The table below lists the volume per atom and formation energy of 17 crystals that contain titanium. I calculated all values with PBE in GPAW 26.7.0.

<table>
<tr><th>crystal</th><th>volume per atom (Å³)</th><th>formation energy (eV/atom)</th></tr>
<tr><td>TiC (zinc blende)</td><td>13.2</td><td>-0.2095</td></tr>
<tr><td>TiTaAl9W (Fmm2)</td><td>15.6</td><td>-0.2978</td></tr>
<tr><td>TiNbGe4 (F222)</td><td>16.3</td><td>-0.3859</td></tr>
<tr><td>Ti2TaSi4Ge2 (P2)</td><td>15.0</td><td>-0.4658</td></tr>
<tr><td>Zr3TiNi4Sn4 (P-43m)</td><td>18.9</td><td>-0.6561</td></tr>
<tr><td>TiCoSi (Pnma)</td><td>13.1</td><td>-0.8076</td></tr>
<tr><td>Zr2TiSe6 (P-3m1)</td><td>21.7</td><td>-0.9500</td></tr>
<tr><td>ZrHfTi2N4 (Cccm)</td><td>10.8</td><td>-1.6758</td></tr>
<tr><td>TiSnPb2O6 (P4/mmm)</td><td>13.2</td><td>-1.7920</td></tr>
<tr><td>TiIn3O6 (R3)</td><td>12.7</td><td>-1.8297</td></tr>
<tr><td>HfTiNi2O6 (R3)</td><td>10.9</td><td>-2.1270</td></tr>
<tr><td>TiNbPb2O6 (P4/mmm)</td><td>13.1</td><td>-2.1451</td></tr>
<tr><td>BaTiAl2O6 (R32)</td><td>11.2</td><td>-2.6198</td></tr>
<tr><td>Sr2TiSnO6 (P4/m)</td><td>13.0</td><td>-2.6453</td></tr>
<tr><td>TiO2 (C2/m)</td><td>12.2</td><td>-3.0320</td></tr>
<tr><td>CaTiO3 (Imma)</td><td>11.5</td><td>-3.1123</td></tr>
<tr><td>ZrHf2TiO8 (Pmm2)</td><td>11.1</td><td>-3.2495</td></tr>
</table>

In most cases, the crystal with the higher formation energy also has the larger volume per atom. One counterexample is ZrHfTi2N4 compared with Sr2TiSnO6. Its formation energy is higher (-1.6758 eV/atom versus -2.6453 eV/atom), while its volume per atom is smaller (10.8 Å³ versus 13.0 Å³). I average the formation energy separately: -2.5059 eV/atom for the 9 crystals that contain oxygen, and -0.6811 eV/atom for the rest.